## Calculated electron affinity, minimum direct gap and mean nearest-neighbour distance of films that contain zinc

We calculated the electron affinity, minimum direct gap and mean nearest-neighbour distance of 16 films that contain zinc with LDA, using CP2K, and collected the results in the table below.

```
crystal              crystal structure                    film  electron affinity (eV)  minimum direct gap (eV)  mean nearest-neighbour distance (Å)
ScZnAlO4(11-20)                    R3m                   4.9 Å                    3.61                    2.518                                 1.83
ZnO(110)                   zinc blende                  11.3 Å                    5.19                    1.089                                 1.91
Zn5Cd3Hg2O10(11-20)                  –  8 Å, Hg at the surface                    5.36                    1.035                                 1.95
ZnCdO2(11-20)                        –  8 Å, Cd at the surface                    5.36                    0.724                                 1.97
Mg2ZnO3(001)                         –  9 Å, Mg at the surface                    3.24                    1.064                                 2.03
MgZnCdO3(001)                        –  9 Å, Cd at the surface                    4.65                    0.180                                 2.09
MgZnO2(110)                     P4/mmm                   6.4 Å                    3.54                    2.682                                 2.10
Zn2SeS(11-20)                      R3m                   7.8 Å                    3.68                    2.177                                 2.29
ZnAlPS(11-20)                        –  13 Å, P at the surface                    4.22                    1.921                                 2.29
Zn3Hg2SeS4(010)                   Imm2                   7.9 Å                    4.38                    1.000                                 2.32
CdZnS2(11-20)                      R3m                   5.9 Å                    4.06                    2.120                                 2.33
MgZnSeS(11-20)                    P3m1                   8.1 Å                    3.67                    2.533                                 2.35
Zn2TeSe(11-20)                    P3m1                   6.2 Å                    3.61                    2.196                                 2.42
ZnCdSe2(010)                    Pmc2_1                   7.2 Å                    4.09                    1.577                                 2.46
ZnTe(110)                  zinc blende                   4.3 Å                    3.04                    2.419                                 2.54
HgZnTe2(11-20)                     R3m                   6.7 Å                    3.95                    1.229                                 2.63
```

Crystals with a larger electron affinity tend to have a smaller minimum direct gap, though not in every case. One exception is Zn2SeS(11-20) compared with Mg2ZnO3(001): Zn2SeS(11-20) has the larger electron affinity of the two (3.68 eV against 3.24 eV), yet its minimum direct gap is larger (2.177 eV against 1.064 eV). The mean electron affinity is 4.70 eV for the group of 5 crystals that contain cadmium, against 3.83 eV outside that group.